The table below lists the band gaps of 10 crystals of space group Pm, which I calculated with PBE0@PBE in GPAW 26.7.0. All structures used here had already been relaxed with r2SCAN. The mean atomic mass in the table is not a calculated result. It follows directly from the chemical formula.

```
crystal	mean atomic mass (u)	band gap (eV)
Si11Ge5	42.0	1.6
In3BN4	51.4	1.7
Ge2Sn6Te2Se5S	96.2	1.8
Bi5Sb3Se12	117.9	2.0
GaIn3P4	67.3	2.1
AlIn2BN4	40.4	2.4
Al3InAs4	61.9	2.5
Bi5Sb3S12	89.7	2.5
MgZn3O4	35.6	3.7
CsRbGe2Br6	84.3	4.8
```

There is no consistent pattern linking mean atomic mass to band gap among these entries. I find the largest band gap for CsRbGe2Br6, 4.8 eV, and the smallest band gap for Si11Ge5, 1.6 eV.

These results say nothing about whether each crystal can be made. Some of the listed ones exist only on paper.